For 10 crystals that contain gallium we calculated the Fermi velocity and formation energy with WC, using SIESTA, and the results are collected in the following table.

| crystal | mean Fermi velocity (×10⁵ m/s) | formation energy (eV/atom) |
|---|---|---|
| Ga2TeS (P4/mmm) | 9.05 | -0.3377 |
| GaCuO2 (R3m) | 1.80 | -1.0861 |
| GaAuPdSb (P3m1) | 8.34 | -0.2350 |
| GaCuSeO (R3m) | 3.02 | -0.6100 |
| GaAgO2 (P3m1) | 1.29 | -0.9501 |
| AlGaAu (half-Heusler) | 11.50 | -0.3065 |
| AlGaNi2 (Heusler) | 7.21 | -0.5331 |
| GaInBi2 (R-3m) | 9.71 | 0.0746 |
| GaSi (I-4m2) | 11.70 | 0.2180 |
| LiGa2Pd (Heusler) | 10.34 | -0.5317 |

Crystals with a higher Fermi velocity mostly have a higher formation energy as well. The tendency does not hold everywhere. Compare LiGa2Pd and GaAuPdSb: the Fermi velocity is 10.34 ×10⁵ m/s for LiGa2Pd and 8.34 ×10⁵ m/s for GaAuPdSb, while the formation energy is -0.5317 eV/atom for LiGa2Pd and -0.2350 eV/atom for GaAuPdSb, so the formation energy of LiGa2Pd is lower.